The maximum atomic spin moment, maximum gap near the Fermi level and defect formation energy of point defects in crystals that contain antimony

The table lists the maximum atomic spin moment, maximum gap near the Fermi level and defect formation energy of 6 point defects in crystals that contain antimony. All values were calculated with r2SCAN in VASP.

| crystal | crystal structure | defect | max. spin moment of an atom (μB) | max. gap near the Fermi level (eV) | defect formation energy (eV) |
|---|---|---|---|---|---|
| Al3SbP2 | Cc | P vacancy (site 2 of 2), cell of 35 atoms | 0.08 | 0.28 | 4.4 |
| BaMn2Sb2 | I4/mmm | H interstitial, cell of 26 atoms | 4.15 | 0.28 | 0.7 |
| Al3SbAs2 | I-4m2 | As vacancy, cell of 29 atoms | 0.04 | 0.23 | 4.5 |
| ScNiSb | half-Heusler | Sb vacancy, cell of 47 atoms | 0.07 | 0.21 | 5.3 |
| Na3Sb | P6_3/mmc | Sb vacancy, cell of 23 atoms | 0.02 | 0.49 | 1.1 |
| Sr2GaSbO6 | I4/m | Sb vacancy, cell of 39 atoms | 0.62 | 2.39 | 13.1 |

Between maximum gap near the Fermi level and maximum atomic spin moment, no clear connection appears in this table. The maximum gap near the Fermi level ranges from 0.21 eV for the Sb vacancy in ScNiSb to 2.39 eV for the Sb vacancy in Sr2GaSbO6.

Neutral defects are considered. The energies are for atoms exchanged with the pure elements.